### Young's modulus and elastic constant C44 across crystals of three elements

What this table holds is the Young's modulus and elastic constant C44 of 11 crystals of three elements. None of it is measured: every value comes from PBEsol calculations run in the unnamed code.

```
crystal  structure  Young's modulus (GPa)  C44 (GPa)
WMo3N4      P6_3mc                  569.8     300.71
NbV3C4       Pm-3m                  544.5     190.23
MnFe2Si    Heusler                  206.6     185.42
GaNi5As     P4/mmm                  223.8     112.59
ZrAlCu2    Heusler                  139.2      69.13
RuWN2         P3m1                  233.6      58.17
ThCo2H2     P6/mmm                  108.7      37.99
Ge3Sn2C       P3m1                   95.9      34.55
HfNbSi2     P4/mmm                  140.6      22.40
Al2TeS2     I4_1md                   48.5      21.77
MgZnTe2        R3m                   42.8      13.03
```

Looking across the table, a higher elastic constant C44 tends to come with a higher Young's modulus. The tendency does not hold for every pair. MnFe2Si has the higher elastic constant C44 (185.42 GPa against 58.17 GPa for RuWN2), yet its Young's modulus of 206.6 GPa is lower than that of RuWN2, at 233.6 GPa. Another exception shows up when you put ThCo2H2 next to HfNbSi2. The elastic constant C44 of ThCo2H2 is higher, 37.99 GPa to 22.40 GPa, while its Young's modulus is lower, 108.7 GPa to 140.6 GPa.